The table below lists change in volume per atom, substitution energy and distance to the site's neighbours for 15 lead-doped crystals, calculated with PET-MAD-S 1.6 in UPET.

```
crystal     crystal structure                      defect  change in volume (%)  substitution energy (eV)  mean distance to neighbours (Å)
La4InTe3               I4/mmm  Pb-doped, cell of 32 atoms                −0.123                      −0.9                             3.24
YAl3               Cu3Au type  Pb-doped, cell of 32 atoms                 1.917                       0.5                             3.11
Ti3Ga                P6_3/mmc  Pb-doped, cell of 24 atoms                 2.642                       1.2                             2.92
Ti5Ga4               P6_3/mcm  Pb-doped, cell of 36 atoms                 2.134                       0.8                             2.90
NaLiAg2Cl4               Pmm2  Pb-doped, cell of 32 atoms                 3.922                       2.7                             2.90
In2Pt8As               P4/mmm  Pb-doped, cell of 44 atoms                 0.639                       1.4                             2.89
V                         bcc  Pb-doped, cell of 54 atoms                 1.533                       0.4                             2.76
Hf2Al3Cu                 R-3m  Pb-doped, cell of 24 atoms                 2.675                       1.8                             2.73
Si2GeSn                 P-6m2  Pb-doped, cell of 32 atoms                 0.601                       0.6                             2.64
TaB2                   P6/mmm  Pb-doped, cell of 24 atoms                 4.867                       7.2                             2.55
Ti4O5                    I4/m  Pb-doped, cell of 36 atoms                 5.458                       5.7                             2.41
Ta2NbN3                   P-6  Pb-doped, cell of 36 atoms                 1.527                       5.1                             2.33
VAlC2                     R3m  Pb-doped, cell of 28 atoms                 3.272                       2.9                             2.24
InAgO2               P6_3/mmc  Pb-doped, cell of 32 atoms                 1.850                       2.4                             2.23
GaIn3N4                 P-43m  Pb-doped, cell of 32 atoms                 0.812                       1.6                             2.20
```

Of all entries, Pb-doped TaB2 shows the highest substitution energy and Pb-doped La4InTe3 the lowest: 7.2 eV against −0.9 eV. The table shows a tendency for substitution energy to be higher where change in volume per atom is larger.

Pb-doped Ti3Ga and Pb-doped Ta2NbN3 do not fit this pattern. Change in volume per atom is larger for Pb-doped Ti3Ga (2.642 % against 1.527 %), while its substitution energy is lower (1.2 eV against 5.1 eV). For Pb-doped V and Pb-doped Ta2NbN3, change in volume per atom is nearly equal at 1.533 % and 1.527 %, while substitution energy differs clearly, 0.4 eV against 5.1 eV.